The lattice thermal conductivity at 300 K and minimum direct gap shown here for 9 crystals that contain magnesium come from r2SCAN calculations run in VASP.

\begin{tabular}{lrr}
\hline
crystal & lattice thermal conductivity at 300 K (W/(m K)) & minimum direct gap (eV) \\
\hline
Mg3ZnSi2O8 (R-3m) & 15.9 & 4.55 \\
MgO (zinc blende) & 124.9 & 4.35 \\
MgZnHgS3 (P3m1) & 2.3 & 1.28 \\
MgZrN2 (R-3m) & 16.2 & 2.48 \\
SrMg2AsP (P3m1) & 6.7 & 2.49 \\
BaMg2AsP (P3m1) & 5.5 & 2.08 \\
CaMg2AsP (P3m1) & 6.2 & 2.69 \\
Mg3ZnO4 (Cmmm) & 20.4 & 4.24 \\
MgZn2S3 (R3m) & 15.0 & 2.98 \\
\hline
\end{tabular}

- Of all entries, MgO has the highest lattice thermal conductivity at 300 K, at 124.9 W/(m K), and MgZnHgS3 the lowest, at 2.3 W/(m K).
- Lattice thermal conductivity at 300 K and minimum direct gap tend to rise together here: a larger minimum direct gap mostly comes with a higher lattice thermal conductivity at 300 K.
- Not every pair follows this. For Mg3ZnSi2O8, the minimum direct gap is larger than for Mg3ZnO4 (4.55 eV against 4.24 eV), but the lattice thermal conductivity at 300 K is lower (15.9 W/(m K) against 20.4 W/(m K)).